# Calculated ionisation energy, band gap and electron affinity of films that contain tin

For each of 12 films that contain tin, the table gives ionisation energy, band gap and electron affinity. Values are results of WC calculations carried out with SIESTA 5.4.2. Structures were taken from a prior relaxation with PBE.

```
crystal,crystal structure,film,ionisation energy (eV),band gap (eV),electron affinity (eV)
SnC(110),zinc blende,"9.0 Å, H-capped",4.5,1.76,2.716
Sn2Pb3SeS4(11-20),R3m,6.4 Å,4.4,0.55,3.814
Sr2TiSnO6(100),I4/m,11.3 Å,6.1,2.59,3.463
Si2Sn(010),Imm2,"12.4 Å, H-capped",4.4,0.56,3.850
Ge2SnTe2S(010),Cm,8.4 Å,4.7,0.80,3.934
SiGeSn2(110),Imm2,"4.1 Å, H-capped",5.6,2.40,3.237
SiGe3Sn2(11-20),P3m1,"6.4 Å, H-capped",4.6,1.14,3.510
HgSnCO(11-20),R3m,10.9 Å,5.0,0.42,4.598
AgSnTeSe(11-20),R3m,8.4 Å,5.1,0.23,4.854
ZnSnO3(001),C2/m,7.6 Å,7.6,1.65,5.910
Si4Ge2SnC3(11-20),R3m,3.5 Å,4.6,0.57,4.043
Na4SnS4(001),P-42_1c,7.0 Å,5.7,2.14,3.595
```

Of the crystals listed, Sr2TiSnO6(100) has the largest band gap, at 2.59 eV, and AgSnTeSe(11-20) the smallest, at 0.23 eV. Crystals with a larger band gap tend to have a smaller electron affinity, though not in every case. The tendency does not hold for ZnSnO3(001) compared with Sn2Pb3SeS4(11-20). With a larger band gap (1.65 eV, against 0.55 eV for Sn2Pb3SeS4(11-20)), ZnSnO3(001) has a larger electron affinity, 5.910 eV against 3.814 eV.